The following values of the surface energy and band gap refer to 13 films that contain fluorine and were obtained from PBEsol calculations performed with SIESTA 5.4.2.

```
crystal         crystal structure    film  surface energy (J/m²)  band gap (eV)
Li2F(11-20)             CdI2 type   7.2 Å                  0.619            0.0
MgZnF4(100)               P-42_1m   7.1 Å                  0.796            4.8
CdF2(110)                fluorite   9.7 Å                  0.710            2.7
MgFeF4(010)                  Cmmm  10.3 Å                  0.691            0.0
SrF2(311)                fluorite   8.8 Å                  1.067            5.5
CsNbF6(11-20)                 R-3   8.0 Å                  0.110            5.5
AgHF2(11-20)                 R-3m   5.5 Å                  0.272            2.1
Rb2AgPdF6(100)             I4/mmm   6.1 Å                  0.476            0.0
NaF(001)                rock salt  11.6 Å                  0.338            6.1
CaF2(111)                fluorite  15.7 Å                  0.492            7.1
K2RhF6(10-10)               P-3m1  14.8 Å                  0.256            0.0
PbF2(010)                    Pnma   3.9 Å                  0.357            4.6
FeNiF4(010)                  Cmmm  10.1 Å                  0.495            0.0
```

The band gap does not appear to follow the surface energy in any systematic way for the crystals listed here. For CaF2(111) and FeNiF4(010) the surface energy is nearly identical (0.492 J/m² and 0.495 J/m²), while the band gap differs noticeably (7.1 eV and 0.0 eV). Of all entries, the surface energy is highest for SrF2(311) and lowest for CsNbF6(11-20), the values being 1.067 J/m² and 0.110 J/m² respectively.